# Crystals that contain germanium: band gap, effective electron mass and electronic permittivity

For 9 crystals that contain germanium, the table reports the band gap, effective electron mass and electronic permittivity. These are calculated values: the unnamed code was used with r2SCAN throughout. All crystal structures in this set come from an earlier relaxation with PBEsol.

| crystal | band gap (eV) | electron mass (mₑ) | electronic relative permittivity |
|---|---|---|---|
| Cs2GePbCl6 (Fm-3m) | 1.55 | 0.22 | 4.49 |
| Li2CdGeS4 (Pmn2_1) | 2.87 | 0.30 | 4.59 |
| Li4Cd2GeSnS8 (Pm) | 2.63 | 0.30 | 4.62 |
| Si2Ge3SnN8 (Pm) | 2.69 | 0.31 | 4.81 |
| Si3Ge3N8 (C2) | 3.48 | 0.36 | 4.83 |
| Si2Ge3SnN8 (C2) | 2.40 | 0.28 | 5.20 |
| MgGeN2 (R-3m) | 3.01 | 0.41 | 5.78 |
| SiGe4SnN8 (R3m) | 2.03 | 0.42 | 6.27 |
| Ge2SnN4 (R3m) | 1.39 | 0.16 | 6.92 |

- Ge2SnN4 has the highest electronic permittivity in this set, 6.92, while Cs2GePbCl6 has the lowest, 4.49.
- There is no clear connection between the effective electron mass and the electronic permittivity among these crystals.
- The 6 crystals that contain nitrogen have a mean electronic permittivity of 5.63, and the others one of 4.57.